# Elemental crystals and their calculated density and volume per atom

Each of the 13 elemental crystals in the table was calculated with PBEsol+D3 in GPAW, and the rows give the resulting density and volume per atom.

| crystal | structure | density (g/cm³) | volume per atom (Å³) |
|---|---|---|---|
| Cu | I4/mmm | 10 | 10.98 |
| Zr | hcp | 7 | 21.71 |
| Rh | hcp | 13 | 13.38 |
| Zn | hcp | 8 | 13.57 |
| Ge | Cmcm | 7 | 17.92 |
| Rh | fcc | 13 | 13.29 |
| Ga | P2_1/m | 6 | 17.86 |
| In | hcp | 8 | 25.10 |
| Zn | fcc | 8 | 13.46 |
| Sb | I4/mmm | 8 | 25.87 |
| Sr | fcc | 3 | 51.17 |
| In | fcc | 8 | 24.74 |
| Co | hcp | 10 | 10.14 |

Of all crystals in the table, Sr has the largest volume per atom, at 51.17 Å³, and Co the smallest, at 10.14 Å³. As a rule, where the volume per atom is larger, the density is lower.

The tendency does not hold for Sb compared with Ga. With 25.87 Å³ its volume per atom is larger than the 17.86 Å³ of Ga, while its density of 8 g/cm³ is higher than 6 g/cm³. Comparing Sb with Ga, the volume per atom is larger for Sb, but the mean atomic mass is larger as well, 121.76 u against 69.72 u. This is why Sb is the denser crystal. With a volume per atom of 13.29 Å³ for Rh (fcc) and 13.46 Å³ for Zn (fcc), the two crystals are almost alike in this respect, yet their density differs markedly, 13 g/cm³ compared with 8 g/cm³.